For 12 crystals that contain tellurium, the density, density of states near the Fermi level and mean nearest-neighbour distance given below were calculated with LDA using CP2K. The mean atomic mass is determined by the formula and is independent of the calculations.

| crystal | structure | density (g/cm³) | DOS within 0.2 eV of the Fermi level (states/eV per atom) | mean atomic mass (u) | mean nearest-neighbour distance (Å) |
|---|---|---|---|---|---|
| Sc6VTe2 | P-62m | 5.03 | 0.8 | 64 | 2.798 |
| SiSnTe2S2 | Pm | 5.36 | 0.3 | 78 | 2.497 |
| LaSbTe4 | P-6m2 | 6.34 | 0.6 | 129 | 3.122 |
| In2GeTe3S | R3m | 6.45 | 0.2 | 102 | 2.785 |
| MnAsTe3 | C2/m | 6.47 | 0.5 | 103 | 2.611 |
| YTe | rock salt | 6.56 | 0.5 | 108 | 3.014 |
| GaInTe2 | R-3m | 6.91 | 0.4 | 110 | 2.956 |
| Cr2Te3 | R-3 | 7.10 | 0.3 | 97 | 2.675 |
| Al2Bi2Te3 | R-3m | 7.19 | 0.3 | 122 | 2.825 |
| NiSbTe4 | P2/m | 7.36 | 0.6 | 115 | 2.682 |
| Ni3Te4 | C2/m | 8.37 | 0.6 | 98 | 2.582 |
| FeNiTe2 | P-3m1 | 8.98 | 1.0 | 92 | 2.579 |

In most pairs of crystals, the one whose mean nearest-neighbour distance is larger also has the higher mean atomic mass. Take Sc6VTe2 and MnAsTe3. The mean nearest-neighbour distance of Sc6VTe2 is larger, 2.798 Å against 2.611 Å, but its mean atomic mass, 64 u, is lower than that of MnAsTe3, 103 u. Although their mean nearest-neighbour distance is almost equal (2.798 Å for Sc6VTe2, 2.785 Å for In2GeTe3S), the two crystals differ markedly in mean atomic mass, with 64 u and 102 u. Among the crystals listed, LaSbTe4 has the largest mean nearest-neighbour distance, at 3.122 Å, and SiSnTe2S2 the smallest mean nearest-neighbour distance, at 2.497 Å. Measured volumes are usually a little larger than those from LDA, so densities from LDA are slightly too high.